**Table of distance to the site's neighbours and substitution energy for antimony-doped crystals**

Calculated distance to the site's neighbours and substitution energy of 9 antimony-doped crystals (PBE+D3(BJ), VASP 6.6.1).

```json
[
  {"crystal": "Sn2TeSeS2", "crystal structure": "P3m1", "defect": "Sb-doped, +1% biaxial strain in the (0001) plane, cell of 24 atoms", "mean distance to neighbours (Å)": 3.024, "substitution energy (eV)": 0.574},
  {"crystal": "ZrHfTe3Se", "crystal structure": "P3m1", "defect": "Sb-doped, cell of 36 atoms", "mean distance to neighbours (Å)": 2.872, "substitution energy (eV)": 1.318},
  {"crystal": "Sn2SeS3", "crystal structure": "P3m1", "defect": "Sb-doped, cell of 24 atoms", "mean distance to neighbours (Å)": 2.942, "substitution energy (eV)": 1.499},
  {"crystal": "Se", "crystal structure": "P3_221", "defect": "Sb-doped, cell of 27 atoms", "mean distance to neighbours (Å)": 2.677, "substitution energy (eV)": -0.138},
  {"crystal": "WMoTe2Se2", "crystal structure": "P3m1", "defect": "Sb-doped, cell of 24 atoms", "mean distance to neighbours (Å)": 2.772, "substitution energy (eV)": 1.853},
  {"crystal": "PtTeSe", "crystal structure": "P3m1", "defect": "Sb-doped, cell of 27 atoms", "mean distance to neighbours (Å)": 2.664, "substitution energy (eV)": -0.137},
  {"crystal": "WMoS4", "crystal structure": "P-3m1", "defect": "Sb-doped, cell of 48 atoms", "mean distance to neighbours (Å)": 2.522, "substitution energy (eV)": 5.626},
  {"crystal": "GaIn3Se3S", "crystal structure": "P3m1", "defect": "Sb-doped, cell of 32 atoms", "mean distance to neighbours (Å)": 2.829, "substitution energy (eV)": 1.630},
  {"crystal": "WMo3Se2S6", "crystal structure": "P3m1", "defect": "Sb-doped, cell of 36 atoms", "mean distance to neighbours (Å)": 2.808, "substitution energy (eV)": 2.175}
]
```

Here the distance to the site's neighbours says little about the substitution energy. At 3.024 Å, the distance to the site's neighbours of Sb-doped Sn2TeSeS2 is the largest distance to the site's neighbours in the table. At 2.522 Å, that of Sb-doped WMoS4 is the smallest distance to the site's neighbours. Only neutral defects are considered, and atoms are exchanged with the pure elements.